**A comparison of distance to the site's neighbours and change in volume per atom for point defects in crystals that contain aluminium**

Using rigid-ion Morse in LAMMPS 22 Jul 2025, the distance to the site's neighbours and change in volume per atom were calculated for 9 point defects in crystals that contain aluminium, and these values make up the table below.

| crystal | crystal structure | defect | mean distance to neighbours (Å) | change in volume (%) |
|---|---|---|---|---|
| BaAl2Si2O8 | P-3 | Sn-doped, cell of 39 atoms | 1.888 | 3.1 |
| CaAl2O4 | P2_1/m | Sr-doped, cell of 28 atoms | 2.506 | 2.1 |
| Al2SiO5 | Pnma | Ge-doped, cell of 32 atoms | 1.694 | 1.6 |
| Al2O3 | R-3c | Fe-doped, cell of 40 atoms | 1.977 | 0.8 |
| AlCuO2 | R-3m | Li-doped, cell of 28 atoms | 1.860 | 0.1 |
| ZnAl2O4 | spinel | Co-doped, cell of 28 atoms | 1.936 | 0.1 |
| Al2NiO4 | spinel | Zn-doped, cell of 28 atoms | 1.929 | -0.1 |
| Al2CoO4 | spinel | Zn-doped, cell of 28 atoms | 1.929 | -0.1 |
| Al2Co3GeO8 | Imm2 | Ni-doped, cell of 28 atoms | 2.055 | -0.2 |

The distance to the site's neighbours ranges from 1.694 Å for Ge-doped Al2SiO5, which has the smallest distance to the site's neighbours, up to 2.506 Å for Sr-doped CaAl2O4, which has the largest distance to the site's neighbours. In this table, the distance to the site's neighbours and the change in volume per atom do not seem to be related in any clear way.